The table below gives the density and volume per atom for 7 crystals of space group Pnma, all of them calculated with r2SCAN in the unnamed code.

| crystal | density (g/cm³) | volume per atom (Å³) |
|---|---|---|
| HfO2 | 11.8 | 9.90 |
| Sb2S3 | 4.4 | 25.79 |
| ZrGe | 7.2 | 18.81 |
| Ru2Si | 9.8 | 13.00 |
| HfSi | 10.1 | 16.92 |
| Na | 1.0 | 39.80 |
| GeSe | 5.1 | 24.76 |

Of the crystals in the table, Na has the largest volume per atom, 39.80 Å³, and HfO2 has the smallest, 9.90 Å³. On the whole, the density falls as the volume per atom rises: where the volume per atom is larger, the density is mostly lower. The trend breaks down for HfSi relative to Ru2Si. Its volume per atom is larger, at 16.92 Å³ against 13.00 Å³, but its density is higher, at 10.1 g/cm³ against 9.8 g/cm³. Despite its larger volume per atom, HfSi has the higher density, because its atoms are heavier on average than those of Ru2Si (103 u against 77 u).